This entry lists 16 crystals of three elements together with their density and volume per atom, which I obtained from PBEsol calculations in Quantum ESPRESSO. Unlike the other columns, the mean atomic mass needs no calculation, since the formula fixes it.

```
crystal   structure  density (g/cm³)  volume per atom (Å³)  mean atomic mass (u)
La2ZnPd      P4/mmm            7.661                24.363                   112
TiV3Mo8       P-4m2            8.450                15.857                    81
CoRh2O4      spinel            7.268                10.730                    47
GaIn3P4         R3m            4.636                24.092                    67
CrRuB8         P2/m            5.194                 7.659                    24
InCuTe2        P3m1            6.083                29.587                   108
Cu4IBr3       P-43m            5.621                22.923                    78
ScGaO3         C2/m            4.936                10.946                    33
RbZn4As3     P4/mmm            5.472                21.688                    71
V2Ir3Ru3       R-3m           15.162                13.440                   123
ScBP2          Amm2            3.169                15.420                    29
Co8SiGe3      P-6m2            9.113                10.894                    60
AuBiO3         Ama2           10.274                14.674                    91
GaInAs2      Pmn2_1            5.474                25.358                    84
ZrHfO4       Pmc2_1            4.443                20.787                    56
In8P7N         P3m1            5.003                23.840                    72
```

Of all entries, V2Ir3Ru3 comes out with the highest density (15.162 g/cm³), while ScBP2 has the lowest (3.169 g/cm³). Crystals with a higher mean atomic mass mostly have a higher density as well, though not without exceptions. GaInAs2 does not fit this: its mean atomic mass is higher than that of Co8SiGe3 (84 u against 60 u), yet its density is lower (5.474 g/cm³ against 9.113 g/cm³). GaInAs2 has the heavier atoms of the two and is still less dense than Co8SiGe3. The reason is that its atoms take up more room: 25.358 Å³ per atom against 10.894 Å³. For the 3 entries that contain phosphorus, the mean density comes to 4.269 g/cm³, compared with 7.319 g/cm³ for all others.